**Computed density and volume per atom for a set of crystals that contain oxygen**

We begin with a table of 14 crystals that contain oxygen and their density and volume per atom. The values come from calculations with MACE-MPA-0, carried out in MACE 0.3.16. We should keep in mind that the mean atomic mass is taken from the formula. It is not a calculated result.

| crystal | density (g/cm³) | volume per atom (Å³) | mean atomic mass (u) |
|---|---|---|---|
| HfSiSn2O8 (C2) | 3.6 | 21.969 | 47.7 |
| BaBiO3 (R-3) | 7.6 | 17.190 | 78.9 |
| La2SiGeO7 (Cm) | 4.8 | 15.563 | 44.6 |
| BaMgIrO4 (I4mm) | 7.2 | 13.860 | 59.7 |
| SrCaZrHfO6 (I-4) | 5.9 | 13.777 | 49.3 |
| Eu2CuO4 (I4/mmm) | 7.6 | 13.412 | 61.6 |
| Hf2N2O (P2_1/m) | 10.7 | 12.475 | 80.2 |
| HfTi2WO8 (Pmmm) | 6.9 | 11.688 | 48.8 |
| TiSnO4 (P-42_1m) | 5.5 | 11.606 | 38.4 |
| YAs3O8 (Cm) | 5.3 | 11.547 | 36.8 |
| CaGe2PbO6 (P4/mmm) | 7.1 | 11.424 | 48.9 |
| Li2TaNbO6 (R-3) | 5.8 | 11.025 | 38.4 |
| Mn2Co4NiPdO8 (C2/m) | 6.1 | 10.930 | 39.9 |
| Zr2HfTiO8 (P2/m) | 6.9 | 10.806 | 44.7 |

Crystals with a higher mean atomic mass tend to have a higher density as well. HfSiSn2O8 and Li2TaNbO6 are one example that goes against this tendency. HfSiSn2O8 has the higher mean atomic mass (47.7 u against 38.4 u), but its density is lower: 3.6 g/cm³ against 5.8 g/cm³. Density is the mean atomic mass divided by the volume per atom. The atoms of HfSiSn2O8 are heavier than those of Li2TaNbO6, but they also take up more room, 21.969 Å³ against 11.025 Å³, and this is why HfSiSn2O8 ends up less dense. The same kind of exception appears for SrCaZrHfO6 and Zr2HfTiO8. Although the mean atomic mass of SrCaZrHfO6 (49.3 u) is higher than that of Zr2HfTiO8 (44.7 u), the density of SrCaZrHfO6 (5.9 g/cm³) is lower than that of Zr2HfTiO8 (6.9 g/cm³). SrCaZrHfO6 has heavier atoms than Zr2HfTiO8, yet it is less dense. This follows from the room its atoms occupy, 13.777 Å³ per atom against 10.806 Å³, since density is the mean atomic mass divided by the volume per atom. Although BaBiO3 and Hf2N2O differ little in mean atomic mass (78.9 u against 80.2 u), their densities are clearly apart: 7.6 g/cm³ against 10.7 g/cm³. Among the crystals in the table, Hf2N2O has the highest density (10.7 g/cm³), and HfSiSn2O8 has the lowest density (3.6 g/cm³).